Calculated minimum optical phonon frequency, maximum zone-centre phonon frequency without LO shift and density of states near the Fermi level for crystals of space group Cmmm

This section reports calculated values of the minimum optical phonon frequency, maximum zone-centre phonon frequency without LO shift and density of states near the Fermi level for 9 crystals of space group Cmmm. All calculations were carried out in GPAW at the PBE level.

| crystal | min. optical phonon at Γ (cm⁻¹) | max. phonon at Γ, no LO shift (cm⁻¹) | DOS within 0.2 eV of the Fermi level (states/eV per atom) |
|---|---|---|---|
| RuWO4 | 133.0 | 726.14 | 0.480 |
| NbV | 143.2 | 224.49 | 1.637 |
| VSi | -74.5 | 422.51 | 0.738 |
| TiWO4 | 147.8 | 657.72 | 0.628 |
| TiRe | 204.7 | 266.25 | 0.997 |
| AlMo | 79.0 | 351.25 | 0.590 |
| WMoSi2Ge2 | 153.1 | 378.85 | 0.162 |
| VW | 208.2 | 273.39 | 0.927 |
| NbMn | 190.6 | 267.13 | 1.140 |

In general, the density of states near the Fermi level is lower where the maximum zone-centre phonon frequency without LO shift is higher. The trend does not hold for all pairs. The maximum zone-centre phonon frequency without LO shift of VSi is higher than that of AlMo (422.51 cm⁻¹ against 351.25 cm⁻¹), but its density of states near the Fermi level is higher (0.738 states/eV per atom against 0.590 states/eV per atom). Another case of this kind concerns TiWO4 and WMoSi2Ge2. The maximum zone-centre phonon frequency without LO shift of TiWO4, at 657.72 cm⁻¹, is higher than the 378.85 cm⁻¹ found for WMoSi2Ge2. Nevertheless, its density of states near the Fermi level is higher, with 0.628 states/eV per atom compared with 0.162 states/eV per atom. By convention, imaginary phonon frequencies appear in the table with a negative sign. A structure exhibiting one or more of them is not stable in its present form.